# Crystals that contain antimony: density and degree of spin polarisation near the Fermi level

For 7 crystals that contain antimony, the density and degree of spin polarisation near the Fermi level were calculated at the PBEsol level in SIESTA. The results are tabulated below. It was not determined here whether each crystal could actually be produced. Some existed only as calculated structures.

\begin{tabular}{lrrr}
\hline
crystal & structure & density (g/cm³) & degree of spin polarisation (\%) \\
\hline
MnSb & NiAs type & 7.5 & 14 \\
FeRuSb2O6 & C2/m & 6.8 & 27 \\
Mn6AlBSb & P-6 & 7.5 & 32 \\
CoSbO4 & I-4m2 & 5.7 & 54 \\
Cr2SbCl & R-3m & 5.3 & 85 \\
MnNiSb & half-Heusler & 7.9 & 98 \\
LaFe2SbO6 & R3 & 6.8 & 100 \\
\hline
\end{tabular}

LaFe2SbO6 came out with the highest degree of spin polarisation near the Fermi level, 100 %. At the other end, MnSb gave 14 %. Across these crystals, the density gave no useful indication of the degree of spin polarisation near the Fermi level.